# Point defects in crystals that contain zinc: maximum atomic spin moment and maximum gap near the Fermi level

For 7 point defects in crystals that contain zinc, the maximum atomic spin moment and maximum gap near the Fermi level were calculated in GPAW at the revPBE level and are listed in the table. The geometries used here were relaxed with PBEsol in a separate step.

\begin{tabular}{lrrrr}
\hline
crystal & crystal structure & defect & max. spin moment of an atom (μB) & max. gap near the Fermi level (eV) \\
\hline
Zn2SeS & P-4m2 & 25\% Mn & 4.143 & 1.216 \\
Zn3SO6 & R3 & Cu-doped, cell of 40 atoms & 0.541 & 0.994 \\
ZnHgSeSO8 & Pm & N-doped, cell of 24 atoms & 0.311 & 0.607 \\
MgZn2O3 & P31m & Zn vacancy (site 2 of 2), cell of 35 atoms & 0.177 & 1.849 \\
MgZn4O5 & Cm & Zn vacancy (site 3 of 4), cell of 29 atoms & 0.164 & 1.481 \\
ZnN2O6 & Pa-3 & Al-doped, cell of 36 atoms & 0.046 & 3.131 \\
Zn3Hg2Se3S2 & R3m & Hg vacancy (next to 1 S and 3 Se), cell of 29 atoms & 0.000 & 0.429 \\
\hline
\end{tabular}

Across the table the maximum gap near the Fermi level ranges from 0.429 eV for the Hg vacancy in Zn3Hg2Se3S2 to 3.131 eV for Al-doped ZnN2O6. In this set, the maximum gap near the Fermi level does not follow the maximum atomic spin moment in any clear way. Crystals that contain sulfur (4 of them) average 0.811 eV in maximum gap near the Fermi level, compared with 2.154 eV for the remaining entries.